# Crystals of space group Imm2: calculated formation energy, mean nearest-neighbour distance and density of states near the Fermi level

This table lists 16 crystals of space group Imm2 together with their formation energy, mean nearest-neighbour distance and density of states near the Fermi level, each computed with PBE as implemented in VASP.

| crystal | formation energy (eV/atom) | mean nearest-neighbour distance (Å) | DOS within 0.2 eV of the Fermi level (states/eV per atom) |
|---|---|---|---|
| InB2Sb3 | 0.378 | 2.39 | 0.108 |
| Si3Ge3Pb2C2 | 0.351 | 2.24 | 0.279 |
| GeSn8C | 0.349 | 2.67 | 0.208 |
| CoCuRu | 0.249 | 2.54 | 1.247 |
| NbSi2C3 | 0.077 | 1.94 | 0.416 |
| Fe2CoNi | 0.048 | 2.47 | 1.000 |
| SbAsTe2Se | 0.041 | 2.94 | 0.618 |
| Ga5Bi3P2 | -0.085 | 2.54 | 0.080 |
| CaAl2In2 | -0.145 | 2.85 | 0.302 |
| Zn2CoTe3 | -0.209 | 2.60 | 0.346 |
| YZnCu | -0.331 | 2.69 | 0.810 |
| CoIrRuSi6 | -0.430 | 2.33 | 0.346 |
| SrTiGa2Pt2 | -0.640 | 2.69 | 0.693 |
| TiNbWN3 | -0.876 | 2.13 | 0.499 |
| Sr2OsS2O2 | -1.483 | 2.31 | 0.370 |
| TiWO4 | -2.304 | 1.90 | 0.401 |

SbAsTe2Se shows the largest mean nearest-neighbour distance of the set (2.94 Å). At the other end lies TiWO4, with 1.90 Å. For the crystals listed, knowledge of the formation energy gives little indication of the mean nearest-neighbour distance.